### Defect formation energy and gap between filled and empty levels of point defects in crystals that contain zirconium

All values in the following table come from PBE+D3(BJ) calculations in VASP and give the defect formation energy and gap between filled and empty levels of 10 point defects in crystals that contain zirconium.

```
crystal     crystal structure                                                                       defect  defect formation energy (eV)  gap between filled and empty levels (eV)
ZrSe2               CdI2 type                                          Se-on-Zr antisite, cell of 27 atoms                           0.9                                     0.228
ZrSnS4                   P3m1                                                 Zr vacancy, cell of 23 atoms                           6.7                                     1.115
ZrHf3Se8                 C2/m                                   Hf vacancy (site 2 of 2), cell of 23 atoms                           7.1                                     0.000
Zr3HfSe7S                P3m1                                            Se interstitial, cell of 37 atoms                           1.4                                     0.140
Zr2Hf2Se7S                 Pm                          Hf vacancy (next to 1 S and 5 Se), cell of 23 atoms                           6.5                                     0.000
ZrHfSeS3                 P3m1                                            Li interstitial, cell of 25 atoms                          −1.9                                     0.000
ZrSnSe2S2                  Pm                                            Li interstitial, cell of 25 atoms                          −2.5                                     0.000
ZrHf2S6                 P-3m1                                           S-on-Zr antisite, cell of 36 atoms                           6.2                                     0.889
ZrS2                CdI2 type  Cu interstitial, −4.5% biaxial strain in the (0001) plane, cell of 28 atoms                          −0.3                                     0.000
Zr2Hf3Se10              P-3m1                                   Hf vacancy (site 1 of 2), cell of 44 atoms                           7.3                                     0.000
```

The defect formation energy ranges from −2.5 eV for the Li interstitial in ZrSnSe2S2 up to 7.3 eV for the Hf vacancy in Zr2Hf3Se10. Knowing the gap between filled and empty levels of a crystal here does not tell you much about its defect formation energy, since the two are not related in any obvious way. These energies describe neutral defects, where atoms are exchanged with the pure elements.